We calculated the mean nearest-neighbour distance and density for 10 crystals of space group P4/mmm and collected the results in the table below. The method was rVV10, and the program was the unnamed code. We did not calculate the mean atomic mass. It came straight from the formula of each crystal.

| crystal | mean nearest-neighbour distance (Å) | mean atomic mass (u) | density (g/cm³) |
|---|---|---|---|
| Y2InCu | 3.168 | 89 | 6.042 |
| MnIr | 2.646 | 124 | 15.266 |
| ZnCdO2 | 2.296 | 52 | 7.147 |
| Zn3BN3 | 1.768 | 36 | 5.420 |
| CdPbS2 | 2.898 | 96 | 6.534 |
| CdSnS2 | 2.853 | 74 | 5.273 |
| CdGeS2 | 2.757 | 62 | 4.934 |
| CsLiZnF4 | 2.186 | 40 | 4.059 |
| CdPbO2 | 2.523 | 88 | 9.052 |
| SrCdO2 | 2.481 | 58 | 6.179 |

Looking down the mean nearest-neighbour distance column, we found the largest value for Y2InCu (3.168 Å) and the smallest for Zn3BN3 (1.768 Å). When we sorted the crystals by mean nearest-neighbour distance, the mean atomic mass mostly rose along with it: where the mean nearest-neighbour distance was larger, the mean atomic mass was usually higher too. The trend did not hold for every pair. Y2InCu had the larger mean nearest-neighbour distance (3.168 Å against 2.646 Å), yet its mean atomic mass (89 u) was lower than that of MnIr (124 u). We then looked at a series in which one element moved down its group while the rest stayed the same: CdGeS2 2.757 Å, CdSnS2 2.853 Å, CdPbS2 2.898 Å. Here the mean nearest-neighbour distance rose each time.